### Calculated effective electron mass and ionisation energy for single layers that contain oxygen

Calculations with rev-vdW-DF2 in VASP give the effective electron mass and ionisation energy shown here. The set holds 7 single layers that contain oxygen.

| crystal | electron mass (mₑ) | ionisation energy (eV) |
|---|---|---|
| Tl2O | 0.1 | 5.0 |
| PbO | 0.4 | 4.8 |
| MoO3 | 0.6 | 8.7 |
| B2O3 | 0.6 | 7.3 |
| Sb2S2O | 0.7 | 5.5 |
| NiH2O2 | 0.7 | 2.6 |
| TiGeO3 | 3.1 | 5.9 |

In this table, effective electron mass and ionisation energy show no clear relation. Compare the two ends. MoO3 shows the highest ionisation energy, 8.7 eV. NiH2O2 shows the lowest ionisation energy, 2.6 eV.